For 17 films that contain copper we calculated the ionisation energy, electron affinity, minimum direct gap and surface energy with PBE, using VASP, and the results are collected in the table below.

```json
[
  {"crystal": "Al2CuAgO4(11-20)", "crystal structure": "P-6m2", "film": "7.3 Å", "ionisation energy (eV)": 4.6, "electron affinity (eV)": 3.6, "minimum direct gap (eV)": 1.0, "surface energy (J/m²)": 1.2},
  {"crystal": "CaZrCu2Sn2(11-20)", "crystal structure": "R3m", "film": "4.5 Å", "ionisation energy (eV)": 3.7, "electron affinity (eV)": 3.4, "minimum direct gap (eV)": 0.4, "surface energy (J/m²)": 1.1},
  {"crystal": "ScInCu2O4(11-20)", "crystal structure": "P-3m1", "film": "8.3 Å", "ionisation energy (eV)": 4.4, "electron affinity (eV)": 4.0, "minimum direct gap (eV)": 0.5, "surface energy (J/m²)": 0.9},
  {"crystal": "Sr2CuO3(010)", "crystal structure": "Immm", "film": "8.0 Å", "ionisation energy (eV)": 3.6, "electron affinity (eV)": 3.0, "minimum direct gap (eV)": 0.6, "surface energy (J/m²)": 0.9},
  {"crystal": "LaCuO2(11-20)", "crystal structure": "R-3m", "film": "7.7 Å", "ionisation energy (eV)": 3.7, "electron affinity (eV)": 1.6, "minimum direct gap (eV)": 2.2, "surface energy (J/m²)": 0.7},
  {"crystal": "GaCuPCl(11-20)", "crystal structure": "R3m", "film": "5.8 Å", "ionisation energy (eV)": 5.5, "electron affinity (eV)": 4.3, "minimum direct gap (eV)": 1.3, "surface energy (J/m²)": 0.4},
  {"crystal": "Cu3AuSO(11-20)", "crystal structure": "R3m", "film": "9.8 Å", "ionisation energy (eV)": 5.2, "electron affinity (eV)": 4.4, "minimum direct gap (eV)": 0.8, "surface energy (J/m²)": 0.4},
  {"crystal": "CuInS2(110)", "crystal structure": "I-42d", "film": "9.9 Å", "ionisation energy (eV)": 5.1, "electron affinity (eV)": 4.5, "minimum direct gap (eV)": 0.6, "surface energy (J/m²)": 0.4},
  {"crystal": "Cu2GeS3(010)", "crystal structure": "Cc", "film": "17.0 Å", "ionisation energy (eV)": 5.0, "electron affinity (eV)": 4.7, "minimum direct gap (eV)": 0.3, "surface energy (J/m²)": 0.4},
  {"crystal": "GaCuTeSe(010)", "crystal structure": "Cc", "film": "12.5 Å", "ionisation energy (eV)": 4.9, "electron affinity (eV)": 4.2, "minimum direct gap (eV)": 0.8, "surface energy (J/m²)": 0.3},
  {"crystal": "CuTe2Br(010)", "crystal structure": "P2_1/c", "film": "9.6 Å", "ionisation energy (eV)": 5.4, "electron affinity (eV)": 5.2, "minimum direct gap (eV)": 0.2, "surface energy (J/m²)": 0.3},
  {"crystal": "Na2InCuP2(001)", "crystal structure": "P-4m2", "film": "7.1 Å", "ionisation energy (eV)": 2.2, "electron affinity (eV)": 2.1, "minimum direct gap (eV)": 0.2, "surface energy (J/m²)": 0.2},
  {"crystal": "InCuTe2(110)", "crystal structure": "I-42d", "film": "4.5 Å", "ionisation energy (eV)": 4.8, "electron affinity (eV)": 3.9, "minimum direct gap (eV)": 0.9, "surface energy (J/m²)": 0.2},
  {"crystal": "NbCuO3(100)", "crystal structure": "C2/m", "film": "5.1 Å", "ionisation energy (eV)": 6.1, "electron affinity (eV)": 4.2, "minimum direct gap (eV)": 1.9, "surface energy (J/m²)": 0.2},
  {"crystal": "RbCuTe(100)", "crystal structure": "P4/nmm", "film": "4.7 Å", "ionisation energy (eV)": 2.3, "electron affinity (eV)": 1.9, "minimum direct gap (eV)": 0.5, "surface energy (J/m²)": 0.1},
  {"crystal": "LiCuCl2(11-20)", "crystal structure": "P3m1", "film": "7.8 Å", "ionisation energy (eV)": 5.3, "electron affinity (eV)": 2.9, "minimum direct gap (eV)": 2.4, "surface energy (J/m²)": 0.1},
  {"crystal": "Cu3Ag2BrCl4(11-20)", "crystal structure": "R3m", "film": "5.9 Å", "ionisation energy (eV)": 5.5, "electron affinity (eV)": 4.2, "minimum direct gap (eV)": 1.4, "surface energy (J/m²)": -0.1}
]
```

NbCuO3(100) stands out with the highest ionisation energy, 6.1 eV, whereas the lowest value, 2.2 eV, is found for Na2InCuP2(001). The electron affinity tends to follow the ionisation energy, being larger for most crystals whose ionisation energy is higher. A counterexample is NbCuO3(100), whose ionisation energy (6.1 eV) is higher than that of Cu2GeS3(010) (5.0 eV) but whose electron affinity (4.2 eV) is smaller than the value for Cu2GeS3(010) (4.7 eV). LiCuCl2(11-20) likewise breaks the pattern when set beside ScInCu2O4(11-20). With 5.3 eV, its ionisation energy is higher than the 4.4 eV of ScInCu2O4(11-20), but its electron affinity (2.9 eV) is smaller than that of ScInCu2O4(11-20) (4.0 eV). The mean ionisation energy is 5.4 eV among the 3 crystals that contain chlorine and 4.4 eV among those that do not.